This table holds calculated lattice parameter c, minimum optical phonon frequency and lattice parameter b for 9 crystals of space group P2_1 that contain nitrogen. The calculations used PBEsol and were run in VASP.

\begin{tabular}{lrrr}
\hline
crystal & c (Å) & min. optical phonon at Γ (cm⁻¹) & b (Å) \\
\hline
AlInBN3 & 5.3247 & 140.9 & 4.838 \\
TiNbNO3 & 5.1056 & 147.6 & 4.952 \\
HfNbNO3 & 5.2520 & 126.2 & 5.069 \\
AlInAsN3 & 5.5608 & 59.7 & 5.886 \\
YAlInN3 & 6.0548 & 114.4 & 5.329 \\
ZrNbNO3 & 5.2755 & 132.8 & 5.097 \\
Mg2SiGeN4 & 6.5502 & 181.3 & 5.073 \\
AlNO4 & 4.5034 & 66.2 & 7.626 \\
ScAlInN3 & 5.8755 & 122.2 & 5.273 \\
\hline
\end{tabular}

Mg2SiGeN4 has the highest minimum optical phonon frequency in the table, at 181.3 cm⁻¹. AlInAsN3 has the lowest, at 59.7 cm⁻¹. Where the minimum optical phonon frequency is higher, the lattice parameter b is mostly smaller.

Compare Mg2SiGeN4 with AlInBN3. The minimum optical phonon frequency is 181.3 cm⁻¹ for Mg2SiGeN4 and 140.9 cm⁻¹ for AlInBN3. The lattice parameter b is 5.073 Å for Mg2SiGeN4 and 4.838 Å for AlInBN3, so Mg2SiGeN4 has the larger lattice parameter b despite its higher minimum optical phonon frequency. The mean minimum optical phonon frequency is 100.7 cm⁻¹ for crystals that contain aluminium, of which there are 5. For the rest it is 147.0 cm⁻¹.